Table of elastic constant C13, shear modulus and density for crystals that contain chlorine

This table collects calculated values of elastic constant C13, shear modulus and density for 10 crystals that contain chlorine. The calculations used MACE-MPA-0 as implemented in MACE.

| crystal | C13 (GPa) | shear modulus (GPa) | density (g/cm³) |
|---|---|---|---|
| LaCeCl6 (P-6) | 30.69 | 18 | 3.8 |
| YBi2ClO4 (P4/mmm) | 31.99 | 27 | 7.3 |
| ZnGeCl6 (R-3) | 17.58 | 10 | 3.1 |
| Cs2NaLaCl6 (P4/mmm) | 7.05 | 9 | 3.0 |
| CsBa2AsCl2 (P-6m2) | 9.58 | 11 | 3.9 |
| Li6BrClO2 (P4/mmm) | 36.25 | 40 | 2.5 |
| SnPbCl4 (R-3m) | 35.07 | 10 | 4.5 |
| CuCl (wurtzite) | 29.01 | 9 | 4.1 |
| K3I2Cl (P-3m1) | 9.46 | 7 | 2.7 |
| Y2Ni3AsCl (R3m) | 44.73 | 19 | 6.1 |

- The shear modulus ranges from 7 GPa for K3I2Cl to 40 GPa for Li6BrClO2.
- Crystals with a higher elastic constant C13 tend to have a higher shear modulus as well.
- The tendency does not hold for SnPbCl4 and LaCeCl6. Although the elastic constant C13 is higher for SnPbCl4, at 35.07 GPa compared with 30.69 GPa, its shear modulus of 10 GPa is lower than the 18 GPa of LaCeCl6.